Consider the 12 crystals of 5 elements in the table below, whose band gap and effective electron mass have been obtained from WC calculations run in GPAW. The crystal structures used here had been relaxed beforehand with another method, PBEsol. The mean atomic mass is simply obtained from the formula of each crystal, not from the calculations.

| crystal | band gap (eV) | mean atomic mass (u) | electron mass (mₑ) |
|---|---|---|---|
| Li4Ti2SiGeO10 (P-4m2) | 3.47 | 21.3 | 2.149 |
| Li4Ti2SiSnO10 (P-4m2) | 3.26 | 23.9 | 2.218 |
| MgHfZnSnO6 (R3) | 3.09 | 48.3 | 0.330 |
| GaInP2N4O2 (P1) | 3.08 | 33.5 | 0.514 |
| ScAlGaInO6 (R3) | 3.02 | 35.2 | 0.343 |
| HfSiGeSnO8 (Imm2) | 1.96 | 43.8 | 0.307 |
| Li4Ti2SiPbO10 (P-4m2) | 1.85 | 28.8 | 1.976 |
| Mg2Cd2Te2SeS (Pmm2) | 1.09 | 80.0 | 0.138 |
| ScAlGaIn3N6 (Cm) | 0.93 | 47.5 | 0.158 |
| ScZnAlSnN4 (Pm) | 0.78 | 39.0 | 0.177 |
| HfSiGePbO8 (Imm2) | 0.77 | 51.2 | 0.222 |
| Mg3HgTe2SeS (P3m1) | 0.41 | 80.0 | 0.095 |

The band gap is largest for Li4Ti2SiGeO10, at 3.47 eV, and smallest for Mg3HgTe2SeS, at 0.41 eV. There is a general tendency for the band gap to be larger in crystals whose effective electron mass is larger, even if not every pair follows it. A case that runs against it is Li4Ti2SiPbO10, whose effective electron mass of 1.976 mₑ exceeds the 0.330 mₑ of MgHfZnSnO6, while its band gap of 1.85 eV is smaller than the value for MgHfZnSnO6, 3.09 eV. Consider Li4Ti2SiGeO10 3.47 eV, Li4Ti2SiSnO10 3.26 eV, Li4Ti2SiPbO10 1.85 eV. Here one element moves down its group while the rest stays the same, and the band gap drops with every step. Among the crystals, 8 contain oxygen. Their mean band gap is 2.56 eV, against 0.80 eV for the others.

These results say nothing about whether each crystal can be made in practice, and a few of them exist so far only on paper.